This table covers 8 crystals of space group Pmc2_1. The lattice parameter b and lattice parameter c shown for each were computed with vdW-DF3-opt1, and the runs were done in Quantum ESPRESSO 7.5.

| crystal | b (Å) | c (Å) |
|---|---|---|
| GaInAsP | 7.07 | 6.7011 |
| AlBN2 | 5.03 | 4.5726 |
| ZnGaNO | 5.59 | 5.2137 |
| InAlN2 | 5.78 | 5.3967 |
| ZnInNO | 5.79 | 5.4819 |
| GaInAsN | 6.55 | 6.0057 |
| ZnAlNO | 5.51 | 5.1085 |
| GaInSbAs | 7.47 | 7.1323 |

In this table, GaInSbAs has the largest lattice parameter c, at 7.1323 Å, and AlBN2 the smallest, at 4.5726 Å. In this table the ranking by lattice parameter c and the ranking by lattice parameter b agree completely. Averaged over the 3 crystals that contain arsenic, the lattice parameter c is 6.6130 Å. For the rest of the table it is 5.1547 Å.